Computed values for crystals of space group I4_1/amd: densities of states near the Fermi level

For 10 crystals of space group I4_1/amd, the table gives the densities of states near the Fermi level. These values come from calculations with PBE, carried out in CP2K. The mean atomic mass comes straight from the formula. It is not an output of the calculations.

```
crystal  mean atomic mass (u)  DOS within 0.2 eV of the Fermi level (states/eV per atom)
PdN2                       45                                                       0.84
TcO2                       43                                                       0.82
RhO2                       45                                                       0.79
Mo2N                       69                                                       0.71
PdF2                       48                                                       0.70
Tl2Ru                     170                                                       0.67
NbAl                       60                                                       0.56
Sn                        119                                                       0.51
Si                         28                                                       0.35
LiNiO2                     24                                                       0.31
```

Now compare mean atomic mass and density of states near the Fermi level. In this table there is no clear relation between them.